The table holds the surface energy and minimum direct gap of 9 films with (11-20) faces that contain tellurium. All values are my own calculations with HSE06, run in the unnamed plane-wave code.

| crystal | crystal structure | film | surface energy (J/m²) | minimum direct gap (eV) |
|---|---|---|---|---|
| Sc6TeO12(11-20) | R-3 | 9.2 Å | 1.344 | 4.66 |
| Mg2Zn3TeSe4(11-20) | R3m | 4.1 Å | 0.249 | 3.42 |
| Zn4CdTeSe4(11-20) | R3m | 4.1 Å | 0.192 | 3.23 |
| Zn2BeTeSe2(11-20) | P3m1 | 9.9 Å | 0.373 | 2.86 |
| Mg2CdHgTe4(11-20) | P3m1 | 9.2 Å | 0.223 | 2.36 |
| Zn2Cd3Te3S2(11-20) | R3m | 8.5 Å | 0.148 | 2.35 |
| ZnTe(11-20) | P6_422 | 5.0 Å | 0.336 | 2.01 |
| Pb5Te3Se2(11-20) | R-3m | 4.5 Å | 0.176 | 1.82 |
| ZnInAsTe(11-20) | R3m | 6.4 Å | 0.445 | 1.43 |

As far as I can tell, the minimum direct gap and the surface energy vary independently in this table. Of all entries, Sc6TeO12(11-20) comes out with the largest minimum direct gap (4.66 eV), while ZnInAsTe(11-20) has the smallest (1.43 eV).